The following entries cover 16 crystals of three elements. Their densities of states near the Fermi level are calculated values, obtained with LDA in GPAW. The geometries were taken from an earlier relaxation with r2SCAN. The column of mean atomic mass is fixed by the formula of each crystal and is not a computed result.

| crystal | structure | mean atomic mass (u) | DOS within 0.2 eV of the Fermi level (states/eV per atom) |
|---|---|---|---|
| VMo3N4 | P-3m1 | 49 | 0.433 |
| Zr3HfN4 | Cmmm | 64 | 0.339 |
| TiCrP | P-62m | 44 | 0.535 |
| TaPdSi | P-62m | 105 | 0.800 |
| LuYTl6 | P4/mmm | 186 | 0.486 |
| Zr2InC | P6_3/mmc | 77 | 0.295 |
| TiPtGe2 | Pmc2_1 | 97 | 0.581 |
| TaNbC2 | P-6m2 | 74 | 0.435 |
| HfTi3C4 | Pmmm | 46 | 0.291 |
| InAu2Pd | P4/mmm | 154 | 0.453 |
| Ta3WN4 | Imm2 | 98 | 0.295 |
| Li3Ag3Sn2 | R3m | 73 | 0.253 |
| Pt2SiGe | Pmn2_1 | 123 | 0.243 |
| Cu2GeSe3 | Imm2 | 73 | 0.156 |
| SrAg2Si2 | I4/mmm | 72 | 0.299 |
| TiSiGe | F222 | 50 | 0.374 |

No consistent connection between the density of states near the Fermi level and the mean atomic mass can be seen among these crystals. The 3 crystals that contain tantalum have a mean density of states near the Fermi level of 0.510 states/eV per atom, against 0.364 states/eV per atom for the others. The density of states near the Fermi level ranges from 0.156 states/eV per atom for Cu2GeSe3 to 0.800 states/eV per atom for TaPdSi.